**Table of mean nearest-neighbour distances for crystals with the zinc-blende structure that contain selenium**

Below are the mean nearest-neighbour distances of 8 crystals with the zinc-blende structure that contain selenium. None of these numbers are measured. They come from PBE+D3(BJ) calculations done in VASP 6.6.1. The mean atomic mass column comes from the chemical formula alone, not from the calculations.

```
crystal,mean nearest-neighbour distance (Å),mean atomic mass (u)
BiSe,2.9039,144
HgSe,2.6778,140
InSe,2.8163,97
CdSe,2.6512,96
GaSe,2.6417,74
ZnSe,2.4517,72
CuSe,2.3496,71
ScSe,2.5882,62
```

The mean nearest-neighbour distance is largest for BiSe, with 2.9039 Å, and smallest for CuSe, with 2.3496 Å. On the whole, the mean nearest-neighbour distance rises along with the mean atomic mass: where the mean atomic mass is higher, the mean nearest-neighbour distance is usually larger too. HgSe and InSe are a case where the trend breaks. Although HgSe has the higher mean atomic mass, at 140 u versus 97 u, its mean nearest-neighbour distance is smaller, at 2.6778 Å versus 2.8163 Å.